**Computed work function and mean nearest-neighbour distance for a set of films with (111) faces**

The table below gives the work function and mean nearest-neighbour distance of 9 films with (111) faces, as calculated with PBE in VASP.

```
crystal,crystal structure,film,work function (eV),mean nearest-neighbour distance (Å)
Ir2Ru3(111),–,"11 Å, Ir at the surface",5.3,2.664
Au3Pd(111),Cu3Au type,9.5 Å,5.2,2.868
Fe3Pt(111),Cu3Au type,6.5 Å,4.8,2.620
Pd3Sn(111),Cu3Au type,9.3 Å,4.7,2.818
Al2Pt3(111),–,"12 Å, Al at the surface",4.6,2.650
TaAg3(111),Cu3Au type,4.8 Å,4.2,2.709
Lu2Ga3In3(111),–,"10 Å, In at the surface",4.1,2.938
Sr6CaLa(111),–,"14 Å, La at the surface",2.8,4.005
K(111),–,"12 Å, K at the surface",2.2,4.443
```

The values of work function lie between 2.2 eV, found for K(111), and 5.3 eV, found for Ir2Ru3(111). Taken as a whole, the table shows a smaller work function for crystals whose mean nearest-neighbour distance is larger.

Compare Au3Pd(111) and Al2Pt3(111): the mean nearest-neighbour distance is larger for Au3Pd(111) (2.868 Å against 2.650 Å), whereas the work function of Au3Pd(111) is larger (5.2 eV against 4.6 eV). This does not follow the tendency. An additional case of this kind is given by Ir2Ru3(111) and Fe3Pt(111), for which the larger mean nearest-neighbour distance belongs to Ir2Ru3(111) (2.664 Å, compared with 2.620 Å for Fe3Pt(111)), whereas the work function of Ir2Ru3(111) is larger (5.3 eV, compared with 4.8 eV).